### Data brief: volume per atom and product of resistivity and mean free path of crystals with the fluorite structure

Calculations with PBEsol in the unnamed plane-wave code gave the volume per atom and product of resistivity and mean free path of 14 crystals with the fluorite structure, which are listed in the table.

```
crystal  volume per atom (Å³)  resistivity × mean free path (×10⁻¹⁶ Ω m²)
TiH2                    6.983                                       10.63
ScH2                    8.795                                       12.38
LuN2                   12.331                                        4.81
CoW2                   15.450                                        5.78
LaN2                   15.867                                        6.36
LiGa2                  16.797                                        7.12
ZnGa2                  17.794                                        7.71
HfCl2                  19.259                                       12.35
ZrCl2                  20.012                                       11.60
CuSn2                  21.744                                        8.26
CaSi2                  22.980                                       12.86
AgSn2                  24.815                                        8.65
AuSn2                  24.821                                        8.70
GaIn2                  24.986                                        8.30
```

Of all entries, GaIn2 gave the largest volume per atom (24.986 Å³) and TiH2 the smallest (6.983 Å³). Across the entries, the volume per atom and the product of resistivity and mean free path varied without a clear pattern between them.